## Poisson's ratio, melting point, lattice parameter a and longitudinal speed of sound of crystals with the cubic Laves structure

For 6 crystals with the cubic Laves structure, the Poisson's ratio, melting point, lattice parameter a and longitudinal speed of sound were calculated with r2SCAN, using VASP. The results are gathered in the table below. Melting points come from a machine-learned potential, with a correction to r2SCAN.

| crystal | Poisson's ratio | melting point (K) | a (Å) | longitudinal speed of sound (km/s) |
|---|---|---|---|---|
| SrPd2 | 0.33 | 1516 | 7.87 | 4.11 |
| CaAl2 | 0.19 | 1437 | 7.99 | 7.07 |
| CaPd2 | 0.33 | 1505 | 7.68 | 4.62 |
| LaAl2 | 0.21 | 1627 | 8.12 | 5.34 |
| CaPt2 | 0.31 | 2147 | 7.66 | 4.28 |
| YAl2 | 0.19 | 1842 | 7.85 | 6.67 |

The longitudinal speed of sound of CaAl2, 7.07 km/s, is the highest in the table, while that of SrPd2, 4.11 km/s, is the lowest. There is a tendency in the table for the longitudinal speed of sound to be lower where the Poisson's ratio is higher. We should not read too much into this tendency. For CaPd2 the Poisson's ratio is 0.33 and for CaPt2 it is 0.31, so CaPd2 has the higher Poisson's ratio. Its longitudinal speed of sound, however, is higher, at 4.62 km/s against 4.28 km/s. Among the crystals, 3 contain aluminium. Their mean longitudinal speed of sound is 6.36 km/s, against 4.34 km/s for the other crystals.